## Comparing Young's modulus, longitudinal speed of sound and minimum optical phonon frequency across crystals of four elements

The table lists the Young's modulus, longitudinal speed of sound and minimum optical phonon frequency of 18 crystals of four elements. All values were calculated with MACE-MPA-0 in MACE 0.3.16.

| crystal | structure | Young's modulus (GPa) | longitudinal speed of sound (km/s) | min. optical phonon at Γ (cm⁻¹) |
|---|---|---|---|---|
| SrHgPI | Pmm2 | 30.9 | 2.7 | 35 |
| MnAgAsS3 | Cc | 30.8 | 3.5 | 39 |
| ZnCdSeO | I2_12_12_1 | 57.0 | 4.1 | 57 |
| ScGaInAs3 | I4mm | 78.4 | 4.2 | 37 |
| Sr2CrMoO8 | I-4m2 | 49.4 | 4.6 | 74 |
| BaSrPb2O6 | Fm-3m | 139.6 | 4.8 | −185 |
| MgMoPb2O6 | Fm-3m | 150.7 | 5.1 | −141 |
| FeNiPdIr | Pmmm | 252.1 | 5.1 | 117 |
| V4Ni4Si3Pb | P-43m | 144.4 | 5.5 | 96 |
| Cd2SiSnO6 | Fm-3m | 76.5 | 5.6 | −275 |
| FeCo2Ni4Pt | P-4m2 | 265.2 | 5.7 | 118 |
| CoNiRuSi6 | Imm2 | 88.8 | 6.4 | 95 |
| Nb3Ni4WSi4 | Pm | 259.8 | 6.4 | 100 |
| Al4GaAsP4 | Cm | 111.3 | 7.1 | 89 |
| ZrTiCr2N4 | P2/m | 246.7 | 7.4 | 44 |
| Zr2HfTi3N6 | Cm | 339.6 | 7.6 | 109 |
| TaVBe2C2 | P-6m2 | 521.6 | 8.1 | 184 |
| CrMo3C2N2 | P-3m1 | 424.9 | 8.5 | 94 |

There is a trend in the table. Crystals with a higher Young's modulus tend to have a higher longitudinal speed of sound. FeNiPdIr and CoNiRuSi6 go against this trend. The Young's modulus of FeNiPdIr is higher (252.1 GPa against 88.8 GPa). But its longitudinal speed of sound is lower (5.1 km/s against 6.4 km/s). In the table, the longitudinal speed of sound ranges from 2.7 km/s for SrHgPI to 8.5 km/s for CrMo3C2N2. So CrMo3C2N2 has the highest longitudinal speed of sound and SrHgPI the lowest longitudinal speed of sound.

Any negative frequency in the table is really an imaginary one. It means that this form of the structure is not stable. Not all of these crystals may be possible to make. Calculations like these cannot tell. Some exist only on paper.